We calculate bulk modulus, lattice parameter a and transverse speed of sound for 7 crystals of space group Pa-3 that contain arsenic with PET-OMAD-S, running UPET 0.3.1, and list the results below. The column of mean atomic mass comes from the chemical formula alone.

<table>
<tr><th>crystal</th><th>bulk modulus (GPa)</th><th>a (Å)</th><th>mean atomic mass (u)</th><th>transverse speed of sound (km/s)</th></tr>
<tr><td>NiAs2</td><td>122.4</td><td>5.7198</td><td>69.5</td><td>2.7</td></tr>
<tr><td>PtAs2</td><td>142.6</td><td>5.9908</td><td>115.0</td><td>2.7</td></tr>
<tr><td>PdAs2</td><td>119.1</td><td>5.9932</td><td>85.4</td><td>2.6</td></tr>
<tr><td>SiAs2</td><td>85.8</td><td>6.0293</td><td>59.3</td><td>3.1</td></tr>
<tr><td>GaAs</td><td>60.0</td><td>6.9402</td><td>72.3</td><td>2.6</td></tr>
<tr><td>AlAs</td><td>66.8</td><td>6.9500</td><td>51.0</td><td>3.1</td></tr>
<tr><td>InAs</td><td>52.5</td><td>7.4302</td><td>94.9</td><td>2.0</td></tr>
</table>

The lattice parameter a and the bulk modulus tend to move in opposite directions: a larger lattice parameter a usually comes with a lower bulk modulus. Compare PtAs2 with NiAs2: the lattice parameter a of PtAs2 is larger (5.9908 Å against 5.7198 Å), and still its bulk modulus is higher, at 142.6 GPa against 122.4 GPa. For the bulk modulus, PtAs2 leads the table with 142.6 GPa, and InAs comes last with 52.5 GPa. PtAs2 matches SiAs2 closely in lattice parameter a (5.9908 Å against 6.0293 Å) but not in bulk modulus, where it has 142.6 GPa against 85.8 GPa.